Computed density of states near the Fermi level and maximum atomic spin moment for manganese vacancies

We calculated the density of states near the Fermi level and maximum atomic spin moment of 6 manganese vacancies using r2SCAN as implemented in VASP. The table below collects the values. The atomic positions and cells came from an earlier relaxation with PBEsol.

| crystal | crystal structure | defect | DOS within 0.4 eV of the Fermi level (states/eV per atom) | max. spin moment of an atom (μB) |
|---|---|---|---|---|
| MnGaCo2 | Heusler | Mn vacancy, cell of 31 atoms | 0.77 | 3.1 |
| MnAu | CsCl type | Mn vacancy, cell of 31 atoms | 0.43 | 4.2 |
| MnSe2 | Pa-3 | Mn vacancy, cell of 23 atoms | 0.56 | 3.5 |
| MnInO3 | P6_3/mmc | Mn vacancy, cell of 29 atoms | 0.08 | 3.5 |
| MnB2 | P6/mmm | Mn vacancy, cell of 23 atoms | 0.22 | 2.9 |
| MnZn | CsCl type | Mn vacancy, cell of 31 atoms | 0.56 | 3.6 |

Among these crystals, the Mn vacancy in MnAu had the largest maximum atomic spin moment, at 4.2 μB, and the Mn vacancy in MnB2 the smallest, at 2.9 μB. There was no obvious pattern connecting the density of states near the Fermi level to the maximum atomic spin moment in this set.